We ran LDA calculations in the unnamed plane-wave code on 10 crystals of three elements and collected their cohesive energy and band gap in the table below.

\begin{tabular}{lrrr}
\hline
crystal & structure & cohesive energy (eV/atom) & band gap (eV) \\
\hline
CsHgBr3 & cubic perovskite & 2.57 & 0.0 \\
CsGeBr3 & Pm-3m & 3.40 & 0.1 \\
Ge2Sb2Te5 & Cm & 3.71 & 0.1 \\
LiGeN & P6\_3mc & 4.59 & 1.5 \\
TiSeS & P3m1 & 5.90 & 0.0 \\
MoSeS & P-3m1 & 6.02 & 0.5 \\
WSeS & P-3m1 & 6.63 & 0.7 \\
TiOF2 & P4\_2/mmc & 6.84 & 2.0 \\
Ba2TiO4 & P4/mmm & 6.97 & 2.0 \\
PbZrO3 & Amm2 & 7.28 & 2.6 \\
\hline
\end{tabular}

On the whole, the band gap goes up as the cohesive energy goes up. Expect some exceptions. For TiSeS and CsGeBr3 the rule breaks down. The cohesive energy is 5.90 eV/atom for TiSeS and 3.40 eV/atom for CsGeBr3, while the band gap is 0.0 eV for TiSeS and 0.1 eV for CsGeBr3, so the band gap of TiSeS is smaller. MoSeS and LiGeN likewise do not follow the tendency. Although MoSeS has the higher cohesive energy of the two (6.02 eV/atom versus 4.59 eV/atom), MoSeS has a smaller band gap, with 0.5 eV versus 1.5 eV for LiGeN. The 3 crystals that contain oxygen have a mean cohesive energy of 7.03 eV/atom. The others average 4.69 eV/atom. The cohesive energy ranges from 2.57 eV/atom for CsHgBr3 up to 7.28 eV/atom for PbZrO3.